Values of work function and net spin moment per atom for films that contain silicon

This table gives calculated work function and net spin moment per atom for 13 films that contain silicon. The calculations used PBEsol and were run in VASP. The crystal structures were relaxed beforehand with PBE.

```
crystal          crystal structure                    film  work function (eV)  net moment per atom (μB)
Fe3Si(110)                   Fm-3m                   7.9 Å                 4.9                      1.48
CoPtSi2(010)                     –  7 Å, Co at the surface                 4.8                      0.04
MnSi(001)                    P2_13                   9.0 Å                 4.3                      0.78
FeCoNi2Si4(110)                  –  9 Å, Fe at the surface                 4.9                      0.17
CoSi(110)                CsCl type                   9.8 Å                 4.9                      0.21
MnAlNiSi(110)                F-43m                   8.0 Å                 4.7                      0.36
Mn2SiGe(001)                  P2_1                  13.8 Å                 4.3                      0.73
Co2WSi3(111)                     –  12 Å, W at the surface                 4.4                      0.06
FeSi(10-10)              NiAs type                   4.8 Å                 4.7                      0.30
La2Ni2SiC3(010)                  –  9 Å, Si at the surface                 4.2                      0.06
LaCeAl2Si2(010)               Imm2                   4.3 Å                 3.1                      0.24
CoMoSi(110)           half-Heusler                   3.9 Å                 4.7                      0.10
HfCoNiSi2(100)               I-4m2                   5.6 Å                 4.7                      0.03
```

For the crystals listed, the net spin moment per atom varies without any clear dependence on the work function. The largest net spin moment per atom belongs to Fe3Si(110) (1.48 μB), the smallest to HfCoNiSi2(100) (0.03 μB). Separating the 6 crystals that contain cobalt from the rest gives mean net spin moment per atom values of 0.10 μB and 0.56 μB respectively.